Computed defect formation energy, density of states near the Fermi level and maximum shift of a host atom of selected point defects in crystals that contain aluminium

This table reports calculated defect formation energy, density of states near the Fermi level and maximum shift of a host atom for 8 point defects in crystals that contain aluminium. The calculations used PBEsol in VASP.

```
crystal	crystal structure	defect	defect formation energy (eV)	DOS within 0.4 eV of the Fermi level (states/eV per atom)	max. shift of a host atom (Å)
AlMoB	Cmcm	Mo-on-Al antisite, cell of 30 atoms	1.8	0.4	0.060
Al4CoNiRu2	R-3m	Al vacancy (8-fold site), cell of 31 atoms	3.7	0.4	0.076
AlCu2Ag2	I4mm	Cu vacancy (8-fold site), cell of 24 atoms	0.5	0.3	0.256
Al8CdCu3	Cmmm	Al vacancy (next to 6 Al, 1 Cd and 3 Cu), cell of 23 atoms	0.8	0.3	2.242
TiTaAlC	P-3m1	C vacancy (next to 6 Ti), cell of 31 atoms	3.1	0.4	0.069
Al5Ni	P2/m	Ni-on-Al antisite (next to 8 Al and 4 Ni), cell of 36 atoms	-0.2	0.4	0.220
AlBSb2	R3m	Al vacancy, cell of 27 atoms	0.4	0.2	0.443
AlRe2B2	Cmmm	Al vacancy, cell of 24 atoms	1.5	0.3	0.097
```

The data show a tendency for the maximum shift of a host atom to be smaller in crystals whose defect formation energy is higher. The Al vacancy in Al8CdCu3 and the Ni-on-Al antisite in Al5Ni run counter to this trend. The defect formation energy is 0.8 eV for the Al vacancy in Al8CdCu3 and -0.2 eV for the Ni-on-Al antisite in Al5Ni, whereas the maximum shift of a host atom is 2.242 Å and 0.220 Å, so that the maximum shift of a host atom of the Al vacancy in Al8CdCu3 is larger despite its higher defect formation energy. The defect formation energy ranges from -0.2 eV for the Ni-on-Al antisite in Al5Ni to 3.7 eV for the Al vacancy in Al4CoNiRu2.